## Outward shift of the neighbours and defect formation energy of point defects in crystals that contain germanium

The outward shift of the neighbours and defect formation energy of 13 point defects in crystals that contain germanium were calculated with PBEsol, using the unnamed code, and are collected in the table.

```
crystal      crystal structure                                                                                                 defect  mean outward shift of neighbours (Å)  defect formation energy (eV)
Si3Ge                     P3m1                                                             Ge vacancy (site 3 of 4), cell of 47 atoms                                  -0.6                         2.727
Si5GeN8                     Pm                                                              N vacancy (site 5 of 8), cell of 27 atoms                                  -0.1                         4.444
SiGe5N8                    I-4                                                             N vacancy (next to 3 Ge), cell of 27 atoms                                  -0.1                         2.537
Si3Ge3N8                    Cc                                                              N vacancy (site 1 of 8), cell of 27 atoms                                  -0.1                         3.526
TiWSiGe                   Pmm2                                        Ge vacancy (next to 2 Ge, 4 Si, 4 Ti and 2 W), cell of 31 atoms                                  -0.1                         2.353
HfTiSiGe                    Pm                                             Ge vacancy (next to 3 Hf, 2 Si and 4 Ti), cell of 31 atoms                                   0.0                         2.466
SiGe7                     P3m1                                                      Si-on-Ge antisite (site 3 of 7), cell of 72 atoms                                   0.0                         0.026
MoSiGe                    I4mm                                                                           Ge vacancy, cell of 26 atoms                                   0.0                         2.779
Zr3Ti3SiGe2              P-62m                                                                           Ge vacancy, cell of 26 atoms                                   0.0                         4.326
Ti2SiGeO8                 Immm                                              O vacancy (next to 1 Ge, 1 Si and 1 Ti), cell of 35 atoms                                   0.0                         4.433
Ti4Si5Ge3                   C2                                                      Ti-on-Ge antisite (site 3 of 3), cell of 36 atoms                                   0.0                         0.593
SiGe                       R3m  Ge-on-Si antisite (next to 1 Ge and 3 Si), +0.5% biaxial strain in the (0001) plane, cell of 32 atoms                                   0.0                        -0.025
Pt8Si5Ge3                   Cm                                                      Ge-on-Pt antisite (site 5 of 6), cell of 32 atoms                                   0.1                         2.975
```

The N vacancy in Si5GeN8 has the highest defect formation energy in the table (4.444 eV), and the Ge-on-Si antisite in SiGe the lowest defect formation energy (-0.025 eV). No clear relation between defect formation energy and outward shift of the neighbours is apparent in this table. The Ge vacancy in Si3Ge and the Ge vacancy in MoSiGe have nearly the same defect formation energy (2.727 eV and 2.779 eV), but their outward shift of the neighbours differs clearly: -0.6 Å against 0.0 Å.